The table lists elastic constant C11, minimum optical phonon frequency, longitudinal speed of sound and elastic constant C12 for 13 crystals that contain hafnium. All values were calculated with MACE-MPA-0 in MACE.

```
crystal,C11 (GPa),min. optical phonon at Γ (cm⁻¹),longitudinal speed of sound (km/s),C12 (GPa)
Hf4O (Pm-3m),182,80.0,3.99,121.49
Zr4HfCN4 (R3m),452,80.0,7.44,159.03
Hf3Sb2S3 (P-62m),142,76.7,3.85,62.43
HfTi5N6 (P-6m2),548,83.2,8.38,152.64
Mg2HfTiO6 (R3),295,159.9,6.82,122.00
Hf2Ta3C5 (I4/mmm),635,94.9,6.84,222.06
Hf3Si3N8 (R-3m),436,-96.9,7.42,149.09
Zr3HfN4 (I4/mmm),493,111.3,6.99,139.52
HfTa3C2 (P6_3/mmc),365,18.8,4.76,235.69
HfO2 (fluorite),582,232.7,6.08,81.11
BaSr2Hf3O9 (P-3m1),289,-111.6,6.18,95.13
HfMoSi4 (P4/mmm),328,119.8,6.85,136.24
Hf3Ta2Al3 (P6_3/mcm),213,25.6,4.44,122.67
```

Sorting by longitudinal speed of sound roughly sorts by elastic constant C11 too. The crystals with a higher longitudinal speed of sound mostly show a higher elastic constant C11. Compare Zr4HfCN4 with Hf2Ta3C5. The longitudinal speed of sound of Zr4HfCN4 is higher, at 7.44 km/s against 6.84 km/s. The elastic constant C11 of Zr4HfCN4 is lower, at 452 GPa against 635 GPa. This breaks the trend. Negative entries in the table mark imaginary phonon frequencies. Such a frequency shows that the structure is not stable in this form.